Calculations with r2SCAN in GPAW gave the mean nearest-neighbour distance and density shown here. The table contains 12 crystals of three elements. No calculation was needed for the mean atomic mass. The formula determines it.

\begin{tabular}{lrrrr}
\hline
crystal & structure & mean nearest-neighbour distance (Å) & density (g/cm³) & mean atomic mass (u) \\
\hline
Li2CdPb & F-43m & 2.993 & 6.706 & 83 \\
InAuSn2 & P-6m2 & 2.907 & 8.809 & 137 \\
Mn3ZnTe4 & P-43m & 2.696 & 4.929 & 93 \\
LaRh2Ge2 & I4/mmm & 2.627 & 8.676 & 98 \\
CaZn2Cu3 & Cmmm & 2.595 & 6.363 & 60 \\
Ni3Cu3Sn2 & R3m & 2.556 & 9.455 & 76 \\
TiTaSi4 & C2/m & 2.496 & 6.471 & 57 \\
GaInS3 & P6\_3/mmc & 2.459 & 4.392 & 56 \\
Sr2HgN2 & I4/mmm & 2.245 & 6.588 & 81 \\
SrRuO3 & P6\_3/mmc & 2.116 & 6.380 & 47 \\
MgZnO2 & I4\_1/amd & 2.102 & 5.300 & 30 \\
Co3InN & Pm-3m & 2.072 & 9.049 & 61 \\
\hline
\end{tabular}

A larger mean nearest-neighbour distance tends to go with a higher mean atomic mass. The rule does not hold for every pair. Against the trend, the mean atomic mass of CaZn2Cu3 is lower than that of Sr2HgN2, at 60 u against 81 u. This holds although the mean nearest-neighbour distance of CaZn2Cu3 is larger, at 2.595 Å against 2.245 Å.